In this example, VASP and PBEsol were used to calculate the degree of spin polarisation near the Fermi level and mean nearest-neighbour distance for 10 crystals that contain platinum, and the results are collected in the table below.

| crystal | structure | degree of spin polarisation (%) | mean nearest-neighbour distance (Å) |
|---|---|---|---|
| FePt3 | C2/m | 23 | 2.682 |
| MnFePt2 | Pmmm | 14 | 2.654 |
| CoPtRhRu | P4mm | 24 | 2.578 |
| Fe3NiCuPt | Pm | 54 | 2.496 |
| MnFe2Ni4Pt | Pmm2 | 33 | 2.486 |
| Fe3Ni4Pt | Pmmm | 58 | 2.486 |
| Fe4Co3Pt | Im-3m | 72 | 2.479 |
| FeNi6Pt | Pmm2 | 69 | 2.471 |
| CoNi6Pt | P4/mmm | 70 | 2.455 |
| CoNi6Pt | Pmm2 | 75 | 2.451 |

- One trend stands out: when the mean nearest-neighbour distance is larger, the degree of spin polarisation near the Fermi level is in most cases lower.
- Looking closely, FePt3 and MnFePt2 do not fit the pattern. The mean nearest-neighbour distance is 2.682 Å for FePt3 and 2.654 Å for MnFePt2, while the degree of spin polarisation near the Fermi level is 23 % for FePt3 and 14 % for MnFePt2, so the degree of spin polarisation near the Fermi level of FePt3 is higher.
- Even with almost the same mean nearest-neighbour distance, 2.486 Å for MnFe2Ni4Pt and 2.479 Å for Fe4Co3Pt, these two crystals differ clearly in degree of spin polarisation near the Fermi level, at 33 % and 72 %.